**Calculated isotopically pure lattice thermal conductivity at 300 K, lattice parameter a and Debye temperature for crystals of space group P-43m that contain tellurium**

In this section we look at 6 crystals of space group P-43m that contain tellurium, whose isotopically pure lattice thermal conductivity at 300 K, lattice parameter a and Debye temperature were calculated with PET-OMAD-S in UPET and are given in the table below.

```
crystal,"lattice thermal conductivity at 300 K, single isotopes (W/(m K))",a (Å),elastic Debye temperature (K)
Be4TeS3,53.41,5.043,517.17
Be4Te3S,45.48,5.426,362.56
Cd4TeS3,5.92,5.993,195.45
Zn3HgTe4,2.74,6.184,189.88
Cd4Te3S,3.30,6.328,157.15
ZnHg3Te4,0.72,6.406,142.08
```

In the table, ZnHg3Te4 has the largest lattice parameter a and Be4TeS3 the smallest, with values of 6.406 Å and 5.043 Å respectively. Ranking the crystals by their lattice parameter a gives precisely the opposite sequence to ranking them by their Debye temperature.